**Crystals that contain tin compared by volume per atom, formation energy and effective hole mass**

The table below lists the volume per atom, formation energy and effective hole mass of 8 crystals that contain tin, all calculated with PBEsol in the unnamed plane-wave code.

| crystal | structure | volume per atom (Å³) | formation energy (eV/atom) | hole mass (mₑ) |
|---|---|---|---|---|
| SnC7 | P-43m | 7.964 | 1.306 | 0.4 |
| Zr4Ti3SnO16 | Pmm2 | 11.795 | −3.060 | 2.5 |
| Zr2TiSnO8 | Pmma | 12.026 | −2.907 | 2.1 |
| CeSnO4 | P4/nmm | 12.112 | −2.437 | 1.3 |
| Zr4TiSn3O16 | Pmm2 | 12.248 | −2.746 | 2.1 |
| Ti2SnPbO6 | I4mm | 13.005 | −2.374 | 0.6 |
| SrSnO3 | Pnma | 13.225 | −2.324 | 2.0 |
| Cd2SiSnP4 | I-4 | 22.911 | −0.150 | 0.3 |

The formation energy ranges from −3.060 eV/atom for Zr4Ti3SnO16 up to 1.306 eV/atom for SnC7. A higher formation energy mostly goes with a smaller effective hole mass in this table, although the trend is not strict. Not all crystals follow this pattern. The formation energy is higher for SnC7 (1.306 eV/atom) than for Cd2SiSnP4 (−0.150 eV/atom), whereas the effective hole mass of SnC7 (0.4 mₑ) is larger than that of Cd2SiSnP4 (0.3 mₑ). The mean formation energy is −2.772 eV/atom among the 4 crystals that contain titanium, compared with −0.901 eV/atom among the rest.